We calculated the mean nearest-neighbour distance and density of 11 crystals of space group P-3m1 with PBE. The calculations were run in the unnamed code. The results are in the table. The column with the mean atomic mass needs no calculation. The formula is enough to find it.

```json
[
  {"crystal": "HfMoN2", "mean nearest-neighbour distance (Å)": 2.23, "mean atomic mass (u)": 75.6, "density (g/cm³)": 11.4},
  {"crystal": "V2Au4O7", "mean nearest-neighbour distance (Å)": 1.98, "mean atomic mass (u)": 77.1, "density (g/cm³)": 8.9},
  {"crystal": "Fe3Ni2Pd4Si3", "mean nearest-neighbour distance (Å)": 2.44, "mean atomic mass (u)": 66.2, "density (g/cm³)": 8.4},
  {"crystal": "In2AuSb3", "mean nearest-neighbour distance (Å)": 2.93, "mean atomic mass (u)": 132.0, "density (g/cm³)": 7.9},
  {"crystal": "Pb3TeS2", "mean nearest-neighbour distance (Å)": 3.06, "mean atomic mass (u)": 135.6, "density (g/cm³)": 7.6},
  {"crystal": "PtSn3Te8", "mean nearest-neighbour distance (Å)": 2.96, "mean atomic mass (u)": 131.0, "density (g/cm³)": 7.2},
  {"crystal": "GdScO3", "mean nearest-neighbour distance (Å)": 2.23, "mean atomic mass (u)": 50.0, "density (g/cm³)": 6.5},
  {"crystal": "Ti2NbN3", "mean nearest-neighbour distance (Å)": 2.14, "mean atomic mass (u)": 38.4, "density (g/cm³)": 6.4},
  {"crystal": "Eu4HgSnS6", "mean nearest-neighbour distance (Å)": 2.90, "mean atomic mass (u)": 93.3, "density (g/cm³)": 6.1},
  {"crystal": "MgCu2SiSe4", "mean nearest-neighbour distance (Å)": 2.34, "mean atomic mass (u)": 61.9, "density (g/cm³)": 4.4},
  {"crystal": "LiCuB2C2", "mean nearest-neighbour distance (Å)": 1.86, "mean atomic mass (u)": 19.4, "density (g/cm³)": 4.1}
]
```

There is a trend in the table. Crystals with a higher mean atomic mass tend to have a larger mean nearest-neighbour distance. V2Au4O7 does not fit the trend when compared with MgCu2SiSe4. It has the higher mean atomic mass of the two (77.1 u and 61.9 u). However, its mean nearest-neighbour distance is smaller (1.98 Å and 2.34 Å). Pb3TeS2 has the largest mean nearest-neighbour distance in the table, at 3.06 Å. LiCuB2C2 has the smallest mean nearest-neighbour distance, at 1.86 Å.